Calculated electron affinity, ionisation energy and band gap of films that contain gallium

Here we summarize optB88-vdW calculations in SIESTA of the electron affinity, ionisation energy and band gap for 9 films that contain gallium. Structure relaxation had been done separately, with PBE.

| crystal | crystal structure | film | electron affinity (eV) | ionisation energy (eV) | band gap (eV) |
|---|---|---|---|---|---|
| NaGaSe2(101) | I4/mcm | 4.9 Å | 2.4 | 4.490 | 2.1 |
| BaLaGaO4(100) | I4mm | 9.9 Å | 2.4 | 4.394 | 2.0 |
| ScAlGaN3(010) | Imm2 | 4.4 Å | 2.6 | 4.570 | 1.9 |
| LiGaS2(110) | I-42d | 10.0 Å | 3.6 | 6.369 | 2.7 |
| GaInAs2(11-20) | P3m1 | 4.2 Å | 3.7 | 5.451 | 1.8 |
| Al2GaP3(010) | Cc | 11.7 Å | 4.3 | 5.593 | 1.3 |
| LiGaSe2(11-20) | R3m | 8.1 Å | 4.5 | 5.806 | 1.3 |
| AlGa2SbAs2(11-20) | P3m1 | 6.3 Å | 4.7 | 5.048 | 0.4 |
| AlGaInP3(010) | Imm2 | 6.0 Å | 4.9 | 5.416 | 0.5 |

In this table, LiGaS2(110) has the largest band gap, at 2.7 eV, and AlGa2SbAs2(11-20) the smallest, at 0.4 eV. In general, crystals with a larger electron affinity have a smaller band gap, although the relation is only approximate. The trend does not hold for LiGaS2(110) and BaLaGaO4(100). With 3.6 eV against 2.4 eV, LiGaS2(110) has the larger electron affinity, and still its band gap, at 2.7 eV, is larger than that of BaLaGaO4(100), at 2.0 eV. The mean band gap is 1.0 eV for the 4 crystals that contain aluminium and 2.0 eV for all others.